## Calculated minimum optical phonon frequency, transverse speed of sound, elastic constant C11 and longitudinal speed of sound of crystals that contain phosphorus

Listed here are minimum optical phonon frequency, transverse speed of sound, elastic constant C11 and longitudinal speed of sound for 9 crystals that contain phosphorus. The values were obtained from calculations with PBEsol in CP2K.

```
crystal       structure  min. optical phonon at Γ (cm⁻¹)  transverse speed of sound (km/s)  C11 (GPa)  longitudinal speed of sound (km/s)
LiZnPTe4            I-4                               42                              1.50         38                               2.770
LiZnPSe4            I-4                               52                              1.76         44                               3.243
Hf2P2S            P-3m1                               60                              2.10         94                               3.832
In2Ni3PBr           R3m                               87                              2.28        131                               4.300
BaTaPO2          P4/mmm                             -162                              3.35        277                               5.816
InPO4          I4_1/amd                               90                              3.37        227                               6.564
GaBAsP              R3m                              106                              4.03        199                               6.615
Co2P       antifluorite                              312                              4.04        468                               7.453
B4PN3             P-43m                              479                              8.99        570                              13.901
```

Where the longitudinal speed of sound is higher, the elastic constant C11 is usually higher too. One exception is given by GaBAsP and BaTaPO2, with values of longitudinal speed of sound of 6.615 km/s and 5.816 km/s and values of elastic constant C11 of 199 GPa and 277 GPa. Here the crystal with the higher longitudinal speed of sound, GaBAsP, has the lower elastic constant C11. B4PN3 shows the highest elastic constant C11 of the table and LiZnPTe4 the lowest. The structure is not stable in this form wherever an imaginary phonon frequency is found. In the table, these frequencies are given as negative numbers.